The table lists electron affinity, minimum direct gap and surface energy for 10 films with (100) faces that contain oxygen. All values were calculated with PBE in CP2K.

```
crystal          crystal structure    film  electron affinity (eV)  minimum direct gap (eV)  surface energy (J/m²)
Lu2Si3N4O3(100)            P-42_1m   3.8 Å                   2.875                     2.57                  1.716
ZrO2(100)                   Pca2_1  13.3 Å                   3.713                     3.64                  1.186
TiO2(100)                     Pbcn   9.2 Å                   5.424                     2.32                  1.122
SrZrO3(100)                   Pnma  11.8 Å                   2.067                     3.66                  1.102
MgTa2O6(100)              P4_2/mnm   9.5 Å                   4.834                     3.24                  1.026
HfSnO4(100)                   Cmmm  10.3 Å                   6.518                     0.97                  0.952
YNbO4(100)                    P2_1   5.2 Å                   4.101                     2.89                  0.835
ZrGeO4(100)                  I-4m2   3.9 Å                   4.535                     3.26                  0.672
NbNO(100)                   I4_1md   3.9 Å                   5.081                     1.87                  0.502
LaTaO4(100)                  I-4m2   4.0 Å                   2.488                     4.41                  0.420
```

Where the minimum direct gap is larger, the electron affinity is usually smaller. Compare ZrGeO4(100) (minimum direct gap 3.26 eV, electron affinity 4.535 eV) with Lu2Si3N4O3(100) (minimum direct gap 2.57 eV, electron affinity 2.875 eV). ZrGeO4(100) has the larger minimum direct gap, yet the larger electron affinity. The 3 crystals that contain zirconium have a mean minimum direct gap of 3.52 eV, the others a mean of 2.61 eV.